Listed below are 7 crystals of space group P4/nmm that contain nitrogen together with their formation energy, lattice parameter a and density. All values were calculated with HSE06 using the unnamed plane-wave code.

```
crystal,formation energy (eV/atom),a (Å),density (g/cm³)
TaCrN,-0.55,2.9804,12.6
TaAlN,-0.64,2.9038,9.2
TaNbN,-0.78,3.1283,12.3
TiMo2N,-0.82,3.0648,8.4
TiTa2N,-0.85,3.1581,12.5
TiV2N,-0.99,3.0155,5.9
Lu2BiN,-1.38,4.4490,10.8
```

Crystals with a higher formation energy tend to have a smaller lattice parameter a. TaNbN and TiV2N go against this. Although the formation energy of TaNbN (-0.78 eV/atom) is higher than that of TiV2N (-0.99 eV/atom), a larger lattice parameter a is obtained for TaNbN: 3.1283 Å against 3.0155 Å. Averaged over the 4 crystals that contain tantalum, the lattice parameter a is 3.0427 Å. For the remaining crystals, the average is 3.5098 Å.